The data set covers 10 crystals of four elements. For each of them the volume per atom, band gap and maximum zone-centre phonon frequency without LO shift were calculated in SIESTA with revPBE, and the results are listed in the table.

| crystal | structure | volume per atom (Å³) | band gap (eV) | max. phonon at Γ, no LO shift (cm⁻¹) |
|---|---|---|---|---|
| LiCrAsBr | P3m1 | 20.5 | 0.47 | 304.87 |
| Ca2ZrSnO6 | P4/mmm | 14.2 | 2.03 | 780.44 |
| RbZr2InO6 | I-42m | 14.1 | 1.51 | 737.56 |
| Cd4Pb2TeS5 | P3m1 | 31.0 | 1.03 | 278.51 |
| LiCrAsI | P3m1 | 23.0 | 0.00 | 319.24 |
| GaInSbAs | R3m | 31.4 | 0.00 | 209.33 |
| Ni3Pd2RuSi3 | Amm2 | 12.9 | 0.00 | 387.35 |
| MgCdSeS | Pmm2 | 27.5 | 1.66 | 315.69 |
| CaCdSeS | Pmm2 | 31.7 | 1.83 | 264.71 |
| Li2ScAlO4 | P-3m1 | 11.7 | 3.42 | 915.64 |

The maximum zone-centre phonon frequency without LO shift ranges from 209.33 cm⁻¹ for GaInSbAs up to 915.64 cm⁻¹ for Li2ScAlO4. A higher maximum zone-centre phonon frequency without LO shift mostly goes together with a smaller volume per atom in this set, with some exceptions.

Set against Ni3Pd2RuSi3, Ca2ZrSnO6 breaks the pattern: with 780.44 cm⁻¹ its maximum zone-centre phonon frequency without LO shift is higher than the 387.35 cm⁻¹ of Ni3Pd2RuSi3, but with 14.2 Å³ its volume per atom is larger than the 12.9 Å³ of Ni3Pd2RuSi3. Averaged over the 3 crystals that contain oxygen, the maximum zone-centre phonon frequency without LO shift is 811.21 cm⁻¹. For the remaining crystals the mean is 297.10 cm⁻¹.